Data on formation energy and net spin moment per atom for crystals that contain nickel

For 8 crystals that contain nickel, the formation energy and net spin moment per atom were calculated with PBEsol using GPAW 26.7.0 and are given below.

<table>
<tr><th>crystal</th><th>structure</th><th>formation energy (eV/atom)</th><th>net moment per atom (μB)</th></tr>
<tr><td>CoNi</td><td>P2/m</td><td>0.00</td><td>1.13</td></tr>
<tr><td>Mn2CoNi4Pt</td><td>Pmm2</td><td>-0.09</td><td>1.09</td></tr>
<tr><td>Co2Ni9Pt</td><td>P4/mmm</td><td>-0.01</td><td>0.77</td></tr>
<tr><td>Co2NiPt12</td><td>I4/m</td><td>-0.03</td><td>0.50</td></tr>
<tr><td>Ta4CoNi</td><td>P4/mmm</td><td>0.31</td><td>0.18</td></tr>
<tr><td>Fe2CoNiB4</td><td>Pmm2</td><td>-0.41</td><td>0.15</td></tr>
<tr><td>NiAg2GeO4</td><td>Pmm2</td><td>-0.83</td><td>0.08</td></tr>
<tr><td>Ni2CuAg</td><td>Amm2</td><td>0.18</td><td>0.07</td></tr>
</table>

The formation energy and the net spin moment per atom show no clear relation in this table. With 1.13 μB, CoNi shows the largest net spin moment per atom. Ni2CuAg shows the smallest, with 0.07 μB.